## Results for point defects in crystals that contain oxygen: maximum gap near the Fermi level and maximum shift of a host atom

The table lists maximum gap near the Fermi level and maximum shift of a host atom for 7 point defects in crystals that contain oxygen, calculated with HSE06 in the unnamed code.

```
crystal	crystal structure	defect	max. gap near the Fermi level (eV)	max. shift of a host atom (Å)
LaBiTeO2	I4mm	Bi-on-La antisite, cell of 25 atoms	1.40	0.06
CdSnO3	R3c	F interstitial, cell of 41 atoms	1.79	0.77
Sr3GeO5	P-43m	Sr vacancy, cell of 35 atoms	2.06	0.42
Ga4CdO7	C2/c	Ga vacancy (site 2 of 2), cell of 23 atoms	2.48	0.54
Y2CN2O2	P6_3/mmc	C vacancy, cell of 41 atoms	2.78	0.59
SrTiO3	I4/mcm	O interstitial, cell of 41 atoms	3.40	0.69
Mg14Ge5O24	Pbam	O vacancy (site 3 of 9), cell of 85 atoms	3.79	0.19
```

Sorting the entries by maximum shift of a host atom does not produce any clear trend in maximum gap near the Fermi level. The largest maximum gap near the Fermi level in the table belongs to the O vacancy in Mg14Ge5O24 (3.79 eV), the smallest to the Bi-on-La antisite in LaBiTeO2 (1.40 eV).